Below you'll find the volume per atom, effective electron mass and effective hole mass of 8 crystals that contain zirconium. Everything was calculated in CP2K at the LDA level. The mean atomic mass is fixed by the formula alone and isn't an output of the calculations.

| crystal | mean atomic mass (u) | volume per atom (Å³) | electron mass (mₑ) | hole mass (mₑ) |
|---|---|---|---|---|
| ZrGe3O8 (C2/m) | 36 | 9.90 | 0.3 | 1.53 |
| ZrCoBi (half-Heusler) | 120 | 18.89 | 1.7 | 1.24 |
| ZrTiAl4O10 (Amm2) | 25 | 10.35 | 3.6 | 1.07 |
| La2ZrZnO6 (R-3) | 53 | 12.82 | 1.3 | 0.91 |
| ZrNCl (R-3m) | 47 | 16.40 | 0.9 | 0.82 |
| ZrSnPb2O6 (R3m) | 72 | 13.71 | 0.3 | 0.81 |
| ZrGePb2N4 (Cm) | 79 | 15.64 | 0.5 | 0.71 |
| ZrSnO3 (P4mm) | 52 | 13.87 | 0.3 | 0.48 |

Of all the crystals listed, ZrCoBi comes out with the largest volume per atom, 18.89 Å³, while ZrGe3O8 has the smallest, 9.90 Å³. Roughly speaking, crystals with a higher mean atomic mass tend to have a larger volume per atom too. One exception is ZrSnPb2O6 against ZrNCl: ZrSnPb2O6 has the higher mean atomic mass (72 u versus 47 u), but its volume per atom is smaller, 13.71 Å³ versus 16.40 Å³.